This entry collects 11 crystals of space group R-3m. For each one I list the elastic constant C33, elastic constant C11, elastic constant C12 and density of states near the Fermi level, calculated in the unnamed plane-wave code at the PBE level.

| crystal | C33 (GPa) | C11 (GPa) | C12 (GPa) | DOS within 0.2 eV of the Fermi level (states/eV per atom) |
|---|---|---|---|---|
| MgGa2Sb2 | 76 | 81 | 27.9 | 0.16 |
| MgAl2As2 | 115 | 113 | 33.5 | 0.05 |
| Al4CuIr | 183 | 164 | 75.3 | 0.34 |
| In2CN | 248 | 237 | 94.6 | 0.44 |
| CoPtSi4 | 239 | 233 | 111.3 | 0.20 |
| FePd | 313 | 256 | 116.6 | 0.92 |
| Zr3Ta2C5 | 491 | 506 | 129.6 | 0.29 |
| HfTi4N5 | 474 | 491 | 134.0 | 0.42 |
| Ni3Ru | 383 | 391 | 156.0 | 1.70 |
| ZrMoN2 | 404 | 414 | 207.5 | 0.54 |
| RuMoN2 | 417 | 453 | 315.9 | 0.73 |

The density of states near the Fermi level and the elastic constant C12 tend to rise together in this table, although a few rows break the pattern. Compare In2CN and Zr3Ta2C5. The density of states near the Fermi level of In2CN is higher (0.44 states/eV per atom against 0.29 states/eV per atom), and still its elastic constant C12 is lower (94.6 GPa against 129.6 GPa). The density of states near the Fermi level runs from 0.05 states/eV per atom for MgAl2As2 up to 1.70 states/eV per atom for Ni3Ru.